With PBEsol in Quantum ESPRESSO 7.5, the maximum atomic spin moment and formation energy were calculated for 9 crystals of space group Pm that contain oxygen. The results are listed in the table. The mean atomic mass is fixed by the formula. It is not obtained from the calculations.

\begin{tabular}{lrrr}
\hline
crystal & max. spin moment of an atom (μB) & formation energy (eV/atom) & mean atomic mass (u) \\
\hline
Mn4S5O3 & 2.53 & -0.903 & 35.7 \\
Nb2VWO8 & 1.21 & -2.415 & 45.7 \\
TiNbVWO8 & 1.19 & -2.535 & 42.0 \\
HfTiVWO8 & 1.09 & -2.606 & 49.1 \\
HfTiV2O8 & 0.73 & -2.811 & 38.0 \\
Hf2TiVO8 & 0.68 & -3.069 & 48.6 \\
Mg2ZnCuO4 & 0.57 & -1.748 & 30.2 \\
ZrHfTiNbO8 & 0.38 & -3.180 & 44.9 \\
Hf2TiWO8 & 0.27 & -2.984 & 59.7 \\
\hline
\end{tabular}

The maximum atomic spin moment and the formation energy tend to rise together. A larger maximum atomic spin moment is mostly found with a higher formation energy. HfTiVWO8 is an exception. Its maximum atomic spin moment is larger than that of Mg2ZnCuO4 (1.09 μB against 0.57 μB). Yet its formation energy, −2.606 eV/atom, is lower than that of Mg2ZnCuO4, −1.748 eV/atom. Averaged over the 5 crystals that contain hafnium, the maximum atomic spin moment is 0.63 μB. Averaged over the others, it is 1.38 μB.